For 15 crystals of space group Pna2_1 we calculated the density and mean nearest-neighbour distance with r2SCAN, using the unnamed plane-wave code. The results are collected in the table below. The mean atomic mass is listed for reference only. It is taken from the formula and was not calculated.

```
crystal  mean atomic mass (u)  density (g/cm³)  mean nearest-neighbour distance (Å)
ZnHgSe2                105.98             6.80                                 2.51
CdHgS2                  94.28             6.09                                 2.55
MgGeSb2                 85.11             4.49                                 2.68
InAgS2                  71.70             4.83                                 2.49
MgGeAs2                 61.69             4.14                                 2.47
NaInS2                  50.48             3.11                                 2.53
LiInS2                  46.47             3.37                                 2.45
ZnGeN2                  41.51             6.07                                 1.90
GaCuO2                  41.32             5.83                                 1.88
MgGeP2                  39.72             2.98                                 2.37
TiZnO3                  32.25             5.36                                 1.90
MnSiN2                  27.76             4.31                                 1.83
Sc2O3                   27.58             3.72                                 2.01
Al2O3                   20.39             3.77                                 1.80
BeSiN2                  16.28             3.24                                 1.74
```

In most rows, a higher mean atomic mass is paired with a larger mean nearest-neighbour distance. Treat this as a tendency, not a rule. When GaCuO2 and Sc2O3 are compared, the tendency is reversed: GaCuO2 has the higher mean atomic mass, 41.32 u against 27.58 u, yet its mean nearest-neighbour distance is smaller, 1.88 Å against 2.01 Å. A clean group trend appears in MgGeP2 2.37 Å, MgGeAs2 2.47 Å, MgGeSb2 2.68 Å: as one element moves down its group, the mean nearest-neighbour distance rises step by step.